# Point defects in crystals that contain silicon compared by distance to the site's neighbours, maximum gap near the Fermi level and change in volume per atom

Here we compare distance to the site's neighbours, maximum gap near the Fermi level and change in volume per atom for 9 point defects in crystals that contain silicon. The values come from calculations with PBEsol, run in the unnamed code.

<table>
<tr><th>crystal</th><th>crystal structure</th><th>defect</th><th>mean distance to neighbours (Å)</th><th>max. gap near the Fermi level (eV)</th><th>change in volume (%)</th></tr>
<tr><td>Si2Ge</td><td>Cm</td><td>Sb-doped, cell of 24 atoms</td><td>2.58</td><td>0.328</td><td>1.5</td></tr>
<tr><td>SiC</td><td>R3m</td><td>12.5% O</td><td>2.12</td><td>0.458</td><td>1.9</td></tr>
<tr><td>SiGeSn2O8</td><td>Cmm2</td><td>In-doped, cell of 48 atoms</td><td>2.11</td><td>1.529</td><td>0.6</td></tr>
<tr><td>SiSn</td><td>zinc blende</td><td>Sb-doped, cell of 32 atoms</td><td>2.63</td><td>0.212</td><td>0.7</td></tr>
<tr><td>TiNiSi</td><td>half-Heusler</td><td>Rh-doped, cell of 24 atoms</td><td>2.46</td><td>0.519</td><td>2.1</td></tr>
<tr><td>Y2Si2O7</td><td>C2/m</td><td>B-doped, cell of 33 atoms</td><td>1.49</td><td>4.382</td><td>−1.7</td></tr>
<tr><td>CdSiP2</td><td>I-42d</td><td>Mo-doped, cell of 40 atoms</td><td>2.33</td><td>0.535</td><td>−0.9</td></tr>
<tr><td>SrSiO3</td><td>cubic perovskite</td><td>H-doped, cell of 40 atoms</td><td>1.94</td><td>2.423</td><td>1.6</td></tr>
<tr><td>SiO2</td><td>P4_12_12</td><td>25% Fe</td><td>1.77</td><td>2.210</td><td>−1.1</td></tr>
</table>

In most cases, the maximum gap near the Fermi level is smaller when the distance to the site's neighbours is larger. This is a tendency, not a law. One exception is Rh-doped TiNiSi compared with SiC with 12.5% O. The distance to the site's neighbours of Rh-doped TiNiSi is larger (2.46 Å against 2.12 Å). Its maximum gap near the Fermi level, 0.519 eV, is still larger than the 0.458 eV of SiC with 12.5% O. Group the crystals by whether they contain oxygen. There are 4 that do, with a mean distance to the site's neighbours of 1.83 Å. The others have a mean of 2.42 Å.